## Computed formation energy, mean nearest-neighbour distance and longitudinal speed of sound for crystals of space group I-42m

Below are 12 crystals of space group I-42m with their formation energy, mean nearest-neighbour distance and longitudinal speed of sound, calculated with MACE-MPA-0 using MACE. The mean atomic mass is set by the formula alone, not by the calculations.

| crystal | formation energy (eV/atom) | mean nearest-neighbour distance (Å) | longitudinal speed of sound (km/s) | mean atomic mass (u) |
|---|---|---|---|---|
| LiMg2InS4 | −1.1887 | 2.463 | 5.270 | 37 |
| Li2MnSnS4 | −0.8638 | 2.424 | 4.634 | 39 |
| ScGaAg2S4 | −0.7967 | 2.400 | 4.198 | 57 |
| HfMnCu2S4 | −0.7683 | 2.357 | 4.378 | 61 |
| GaCd2AgS4 | −0.5872 | 2.414 | 4.050 | 66 |
| Pd4SeO3 | −0.4130 | 2.138 | 4.412 | 69 |
| Zn2GaAgTe4 | −0.4038 | 2.696 | 3.385 | 102 |
| Pd4Se3O | −0.3258 | 2.280 | 3.564 | 85 |
| In2CdGeAs4 | −0.1679 | 2.560 | 3.871 | 89 |
| Ga4GeSb2Te | −0.1651 | 2.560 | 3.885 | 90 |
| BeCdSn2As4 | −0.1421 | 2.421 | 4.054 | 82 |
| ZnBePb2As4 | −0.0018 | 2.427 | 3.638 | 99 |

Crystals with a higher longitudinal speed of sound tend to have a lower mean atomic mass. Pd4SeO3 and ScGaAg2S4 are an exception. Pd4SeO3 has a higher longitudinal speed of sound than ScGaAg2S4 (4.412 km/s and 4.198 km/s), but a higher mean atomic mass (69 u and 57 u). Another exception is Ga4GeSb2Te compared with Pd4Se3O. Its longitudinal speed of sound is higher, 3.885 km/s against 3.564 km/s. Its mean atomic mass, at 90 u, is nonetheless higher than that of Pd4Se3O, at 85 u. Of all entries, LiMg2InS4 has the highest longitudinal speed of sound (5.270 km/s) and Zn2GaAgTe4 the lowest longitudinal speed of sound (3.385 km/s).